### Computed values for crystals of space group P6_3/mcm: density, lattice parameter c and mean nearest-neighbour distance

For 8 crystals of space group P6_3/mcm I ran r2SCAN calculations in the unnamed plane-wave code. The table shows the resulting density, lattice parameter c and mean nearest-neighbour distance. I didn't compute the mean atomic mass. It is simply worked out from the formula.

| crystal | density (g/cm³) | mean atomic mass (u) | c (Å) | mean nearest-neighbour distance (Å) |
|---|---|---|---|---|
| La5Pb3 | 7.7 | 164.5 | 7.1347 | 3.33 |
| La5In3 | 6.2 | 129.9 | 7.1226 | 3.35 |
| La5Pb3C | 7.9 | 147.6 | 7.0856 | 3.07 |
| Zr5CuPb3 | 9.6 | 126.8 | 5.9337 | 2.85 |
| Ti5Ga4 | 6.0 | 57.6 | 5.3960 | 2.64 |
| Ta5Ge3 | 14.0 | 140.3 | 5.2994 | 2.63 |
| Ta5Si3 | 12.9 | 123.6 | 5.2367 | 2.60 |
| Ta5C3 | 15.7 | 117.6 | 5.0845 | 2.32 |

Of all the entries, La5Pb3 comes out with the largest lattice parameter c (7.1347 Å), while the smallest lattice parameter c belongs to Ta5C3 (5.0845 Å). I see a tendency for a larger mean nearest-neighbour distance to come with a larger lattice parameter c, with a few entries that don't follow it. One case that doesn't fit is La5In3 compared with La5Pb3. The mean nearest-neighbour distance of La5In3 is 3.35 Å and that of La5Pb3 is 3.33 Å, but the lattice parameter c of La5In3 (7.1226 Å) is smaller than the 7.1347 Å of La5Pb3.